For 10 films with (100) faces, the table lists the ionisation energy, band gap and electron affinity as computed with r2SCAN+D3(BJ). I ran all calculations in VASP. All structures were relaxed with r2SCAN prior to the calculations reported here.

| crystal | crystal structure | film | ionisation energy (eV) | band gap (eV) | electron affinity (eV) |
|---|---|---|---|---|---|
| SiO2(100) | C222_1 | 13.0 Å | 7.1 | 2.6 | 4.53 |
| Zn3TeSeS(100) | Imm2 | 8.1 Å | 5.5 | 2.0 | 3.53 |
| Cd3Se2S(100) | I-4m2 | 8.6 Å | 6.0 | 1.8 | 4.21 |
| CdHgS2(100) | Pca2_1 | 10.8 Å | 6.0 | 1.4 | 4.57 |
| AlInP2(100) | P-4m2 | 18.0 Å | 5.5 | 1.4 | 4.16 |
| In2O3(100) | C2/m | 17.4 Å | 6.5 | 1.3 | 5.25 |
| Al2InSb3(100) | Imm2 | 8.9 Å | 5.0 | 1.1 | 3.94 |
| Al2GaSb2As(100) | Imm2 | 10.7 Å | 5.1 | 0.9 | 4.20 |
| NaZnSb(100) | P4/nmm | 11.0 Å | 3.7 | 0.2 | 3.48 |
| NaAlSi(100) | P4/nmm | 12.3 Å | 3.4 | 0.2 | 3.27 |

I observe a tendency for the band gap to increase along with the ionisation energy, with some exceptions. An exception: In2O3(100) has a higher ionisation energy than Zn3TeSeS(100) (6.5 eV against 5.5 eV), yet its band gap of 1.3 eV is smaller than the 2.0 eV of Zn3TeSeS(100).